Here we collect the effective hole mass and effective electron mass of 6 crystals that contain lead. The values come from calculations with rev-vdW-DF2, run in CP2K. The crystal structures had been relaxed with PBEsol before these calculations. Unlike the other columns, the mean atomic mass is not computed. It is fixed by the formula.

```
crystal	hole mass (mₑ)	mean atomic mass (u)	electron mass (mₑ)
MgPb3Te2Se2 (R3m)	0.14	132	0.2
CdPb3Te2Se2 (R3m)	0.24	143	0.2
Mg2Pb3SeS4 (Imm2)	0.39	88	0.3
ZnPb2Se3 (P3m1)	0.51	119	0.4
PbZrO3 (P4mm)	0.55	69	0.3
Cd3Pb2SeS4 (Imm2)	0.87	96	1.1
```

The effective electron mass tends to follow the effective hole mass. When the effective hole mass is larger, the effective electron mass is mostly larger. PbZrO3 and ZnPb2Se3 break the pattern. The effective hole mass is 0.55 mₑ for PbZrO3 and 0.51 mₑ for ZnPb2Se3. The effective electron mass is 0.3 mₑ for PbZrO3 and 0.4 mₑ for ZnPb2Se3, so that of PbZrO3 is smaller. Whether every crystal here can be made is not shown by these calculations. Some have only been described on paper.